### Crystals that contain arsenic, volume per atom, band gap, elastic constant C13 and Poisson's ratio

Below are 18 crystals that contain arsenic with their volume per atom, band gap, elastic constant C13 and Poisson's ratio. I computed every value in VASP 6.6.1 at the r2SCAN level.

\begin{tabular}{lrrrr}
\hline
crystal & volume per atom (Å³) & band gap (eV) & C13 (GPa) & Poisson's ratio \\
\hline
TaAs (I4\_1md) & 17.4 & 0.00 & 126 & 0.27 \\
AlAs (NiAs type) & 18.1 & 0.00 & 54 & 0.32 \\
AlGa4As5 (I-4) & 22.8 & 1.28 & 52 & 0.24 \\
Al3SbAs2 (I-4m2) & 25.0 & 1.49 & 51 & 0.26 \\
Be2SiGeAs4 (I-4) & 19.4 & 0.87 & 50 & 0.20 \\
MgHgGe2As4 (I-4) & 25.0 & 0.31 & 49 & 0.29 \\
Al2SbAs (P-4m2) & 26.1 & 1.05 & 47 & 0.25 \\
In2BAsP2 (P3m1) & 21.8 & 0.00 & 46 & 0.37 \\
CdPbAs2 (I-42d) & 30.0 & 0.00 & 40 & 0.31 \\
MgHgPb2As4 (I-4) & 29.7 & 0.00 & 39 & 0.31 \\
GaCdAsSe (R3m) & 25.5 & 0.58 & 37 & 0.30 \\
AlAs (wurtzite) & 22.9 & 2.11 & 35 & 0.26 \\
AlGa5As6 (P3m1) & 22.8 & 1.07 & 33 & 0.24 \\
Ga2InAs3 (P3m1) & 24.6 & 0.27 & 33 & 0.25 \\
Al2InBiAs2 (P3m1) & 27.5 & 0.00 & 33 & 0.30 \\
In2SbAs (R3m) & 31.9 & 0.00 & 27 & 0.28 \\
Ga2SbAs (P3m1) & 25.8 & 0.00 & 24 & 0.24 \\
K4CdAs2 (R-3m) & 38.4 & 0.98 & 8 & 0.29 \\
\hline
\end{tabular}

- The volume per atom and the elastic constant C13 tend to run against each other: where the volume per atom is larger, the elastic constant C13 is mostly lower.
- Against this tendency, the elastic constant C13 of Al2SbAs (47 GPa) is higher than that of AlGa5As6 (33 GPa), although Al2SbAs has a larger volume per atom (26.1 Å³ against 22.8 Å³).
- In this table TaAs reaches the highest elastic constant C13, 126 GPa, while K4CdAs2 has the lowest elastic constant C13, 8 GPa.